Density and lattice parameter c across a set of crystals with the rutile structure

What follows is a table of 11 crystals with the rutile structure together with their density and lattice parameter c. The values are not measured but calculated, using r2SCAN as implemented in the unnamed plane-wave code.

| crystal | density (g/cm³) | c (Å) |
|---|---|---|
| MgBr2 | 3.80 | 3.9365 |
| IrSe2 | 9.34 | 3.8955 |
| CeO2 | 6.05 | 3.6227 |
| TiS2 | 3.16 | 3.4237 |
| FeF2 | 4.33 | 3.3275 |
| Zr2N | 6.74 | 3.3024 |
| NiF2 | 4.85 | 3.0613 |
| MgH2 | 1.45 | 2.9966 |
| NbO2 | 5.87 | 2.8910 |
| MnO2 | 5.25 | 2.8612 |
| TaO2 | 10.06 | 2.8573 |

No clear connection between the density and the lattice parameter c can be made out in this table. Among these crystals the lattice parameter c is largest for MgBr2, at 3.9365 Å, and smallest for TaO2, at 2.8573 Å.